## Calculated maximum atomic spin moment and volume per atom of crystals of two elements

We calculated the maximum atomic spin moment and volume per atom of 12 crystals of two elements with LDA+U, using VASP 6.6.1, and collected the results in the table.

<table>
<tr><th>crystal</th><th>max. spin moment of an atom (μB)</th><th>volume per atom (Å³)</th></tr>
<tr><td>GdBi (rock salt)</td><td>6.9</td><td>30.50</td></tr>
<tr><td>GdSb (rock salt)</td><td>6.9</td><td>28.75</td></tr>
<tr><td>GdAs (rock salt)</td><td>6.9</td><td>24.00</td></tr>
<tr><td>GdIn3 (Cu3Au type)</td><td>6.9</td><td>23.32</td></tr>
<tr><td>GdP (rock salt)</td><td>6.9</td><td>22.30</td></tr>
<tr><td>VCl2 (CdI2 type)</td><td>2.7</td><td>20.68</td></tr>
<tr><td>Gd2O3 (P-3m1)</td><td>6.9</td><td>13.62</td></tr>
<tr><td>AmO2 (fluorite)</td><td>5.6</td><td>12.73</td></tr>
<tr><td>MnF2 (rutile)</td><td>4.7</td><td>12.50</td></tr>
<tr><td>MoO2 (P4_2/mnm)</td><td>2.0</td><td>11.36</td></tr>
<tr><td>MnO (R-3m)</td><td>4.5</td><td>10.41</td></tr>
<tr><td>NiO (R-3m)</td><td>1.6</td><td>8.30</td></tr>
</table>

Start with the extremes: the volume per atom is largest for GdBi, at 30.50 Å³, and smallest for NiO, at 8.30 Å³. Crystals with a larger maximum atomic spin moment mostly have a larger volume per atom as well. VCl2 and AmO2 break the rule: AmO2 has a larger maximum atomic spin moment (5.6 μB against 2.7 μB) and still a smaller volume per atom (12.73 Å³ against 20.68 Å³).